## Crystals of space group Fd-3m: band gap and lattice parameter a

These are calculated values, not measured ones: band gap and lattice parameter a for 8 crystals of space group Fd-3m, computed with HSE06 using the unnamed plane-wave code.

```
crystal  band gap (eV)   a (Å)
Nb                0.00   7.631
Ta                0.00   7.635
Sr2NF             2.48  10.661
TiO2              5.00   8.312
SnSe2             1.10  10.921
ZrS2              1.24  10.449
PbS2              1.15  10.799
SnS2              2.15  10.424
```

There is no clear trend between the lattice parameter a and the band gap here. The 3 crystals that contain sulfur have a mean lattice parameter a of 10.557 Å, against 9.032 Å for the rest. Nb sits at the low end with a lattice parameter a of 7.631 Å, and SnSe2 at the high end with 10.921 Å.